## Results for crystals that contain antimony, formation energy and mean nearest-neighbour distance

Calculated formation energy and mean nearest-neighbour distance are given for 13 crystals that contain antimony. The calculations were done with r2SCAN+D4 in the unnamed code. The mean atomic mass is not a result of the calculations. It follows from the formula.

```
crystal            formation energy (eV/atom)  mean nearest-neighbour distance (Å)  mean atomic mass (u)
BiSbP2O8 (Pm)                          -2.092                                1.628                    43
Sb2Se3 (R-3m)                          -0.269                                2.832                    96
Al6SbAs3P2 (Cm)                        -0.560                                2.422                    48
Ga2In5Sb7 (R3m)                        -0.199                                2.754                   112
Al2In3Sb5 (I-4m2)                      -0.215                                2.748                   101
In4SbAs3 (P-43m)                       -0.316                                2.672                   101
BiSbTe3 (R3m)                          -0.198                                3.062                   143
Sb2TeSeS (R3m)                         -0.188                                2.823                    96
GaIn2Sb2P (P3m1)                       -0.221                                2.609                    96
ZnSb2 (Pa-3)                            0.138                                2.763                   103
Ga5InSb6 (P3m1)                        -0.185                                2.662                    99
Ga5SbAsP3 (R3m)                        -0.391                                2.392                    64
BiSbSe3 (Pnma)                         -0.357                                2.704                   114
```

The mean nearest-neighbour distance and the formation energy tend to rise together. A larger mean nearest-neighbour distance is mostly found with a higher formation energy. Sb2Se3 is an exception. Its mean nearest-neighbour distance is larger than that of Ga5InSb6 (2.832 Å against 2.662 Å). Yet its formation energy, -0.269 eV/atom, is lower than that of Ga5InSb6, -0.185 eV/atom. At the top of the range in mean nearest-neighbour distance stands BiSbTe3, with 3.062 Å. At the bottom stands BiSbP2O8, with 1.628 Å.